**Calculated formation energy and Fermi velocity of crystals that contain hafnium**

This section collects the formation energy and Fermi velocity of 6 crystals that contain hafnium. Every value was obtained from PBEsol calculations carried out in Quantum ESPRESSO 7.5.

| crystal | structure | formation energy (eV/atom) | mean Fermi velocity (×10⁵ m/s) |
|---|---|---|---|
| ZrHfB2 | P4/mmm | -0.41 | 6.573 |
| HfTi | R-3m | 0.12 | 3.782 |
| HfV3 | Cmmm | 0.18 | 2.605 |
| Hf2NiCu | Amm2 | -0.31 | 2.203 |
| HfAlPd2 | Heusler | -0.84 | 4.699 |
| HfNbC2 | R-3m | -0.85 | 6.489 |

The two ends of the range in formation energy are marked by HfV3, with 0.18 eV/atom, and by HfNbC2, with -0.85 eV/atom. In these crystals, a higher formation energy generally goes along with a lower Fermi velocity. Comparing ZrHfB2 with HfAlPd2 shows a departure from the tendency: ZrHfB2 has the higher formation energy (-0.41 eV/atom versus -0.84 eV/atom) but the higher Fermi velocity (6.573 ×10⁵ m/s versus 4.699 ×10⁵ m/s).